Comparing volume per atom and density across crystals that contain iridium

Here we have calculated the volume per atom and density for 16 crystals that contain iridium, using PBE as the method and GPAW as the program, and collected the results in a table. The mean atomic mass in the table is not a result of the calculations. It follows directly from the chemical formula.

| crystal | mean atomic mass (u) | volume per atom (Å³) | density (g/cm³) |
|---|---|---|---|
| Al9Ir2 (P2_1/c) | 57.0 | 16.5 | 5.752 |
| KLaIrO4 (I4mm) | 62.0 | 14.1 | 7.314 |
| LiAl2Ir (Heusler) | 63.3 | 13.8 | 7.594 |
| VNiIr2Si4 (P4/mmm) | 75.8 | 12.8 | 9.853 |
| Pt2Ir2Si3Ge (Pm) | 116.4 | 15.3 | 12.627 |
| LiIr6P4 (P-6m2) | 116.7 | 14.2 | 13.615 |
| NiIr (P4/mmm) | 125.5 | 12.7 | 16.380 |
| NiAgIr2 (P4mm) | 137.8 | 14.4 | 15.913 |
| AlPtIr (P3m1) | 138.1 | 14.7 | 15.579 |
| IrSn2 (fluorite) | 143.2 | 22.1 | 10.771 |
| Pt2IrTe6 (C2/m) | 149.8 | 25.5 | 9.754 |
| CrIr3 (Cu3Au type) | 157.2 | 13.9 | 18.794 |
| GaIr2Bi (P-6m2) | 165.8 | 19.4 | 14.203 |
| Ir3Mo (Cu3Au type) | 168.2 | 14.6 | 19.089 |
| AgIr2W (P4/mmm) | 169.0 | 15.7 | 17.914 |
| IrW (Pmma) | 188.0 | 15.1 | 20.662 |

As a rule of thumb for this table, a higher mean atomic mass mostly comes with a higher density, even if not every pair of crystals follows it. The comparison of Pt2IrTe6 with LiIr6P4 goes against the trend. Although Pt2IrTe6 has the higher mean atomic mass of the two, 149.8 u rather than 116.7 u, its density is lower: 9.754 g/cm³ against 13.615 g/cm³. The atoms of Pt2IrTe6 weigh more than those of LiIr6P4, yet Pt2IrTe6 is less dense. The explanation lies in the space they occupy: each atom of Pt2IrTe6 has 25.5 Å³, while in LiIr6P4 it has 14.2 Å³. Since density is mean atomic mass over volume per atom, the extra room outweighs the extra mass. Averaged over the 3 crystals that contain aluminium, the density is 9.642 g/cm³. For all the other crystals, the average is 14.376 g/cm³.